### Elastic constant C13 and elastic constant C11 across a set of crystals of space group P3m1

We start from 12 crystals of space group P3m1. For each of them the table gives the elastic constant C13 and elastic constant C11, calculated at the PET-OMat-S level with UPET 0.3.1.

| crystal | C13 (GPa) | C11 (GPa) |
|---|---|---|
| CdSnTeSe | 13 | 48.10 |
| KNaSn7 | 24 | 39.94 |
| Al3Sb2P | 29 | 96.84 |
| MgCd7Se8 | 31 | 67.75 |
| Zn4Cd4SeS7 | 38 | 84.93 |
| Zn3Hg5SeS7 | 38 | 72.81 |
| CuHgSeS | 44 | 71.92 |
| Si3GeC4 | 48 | 448.96 |
| Co2NiRh | 108 | 341.56 |
| CoNiPd2 | 114 | 268.19 |
| Zr4Ta2CN5 | 170 | 389.15 |
| ZrTiVN3 | 195 | 382.89 |

No crystal in the table exceeds Si3GeC4 in elastic constant C11 (448.96 GPa), and none falls below KNaSn7 (39.94 GPa). Compare the elastic constant C13 with the elastic constant C11: where one is higher, the other is usually higher too. CuHgSeS and Al3Sb2P go against this. The elastic constant C13 is higher for CuHgSeS (44 GPa) than for Al3Sb2P (29 GPa), whereas the elastic constant C11 of CuHgSeS, 71.92 GPa, is lower than that of Al3Sb2P, 96.84 GPa. One more exception: the elastic constant C13 is higher for CoNiPd2 (114 GPa) than for Si3GeC4 (48 GPa), but the elastic constant C11 of CoNiPd2, 268.19 GPa, is lower than the 448.96 GPa found for Si3GeC4. Among the crystals that contain selenium, 5 in number, the elastic constant C11 averages 69.10 GPa. The other crystals average 281.08 GPa.

Whether all of these crystals can be made is not something these calculations can show, and some of them exist only on paper.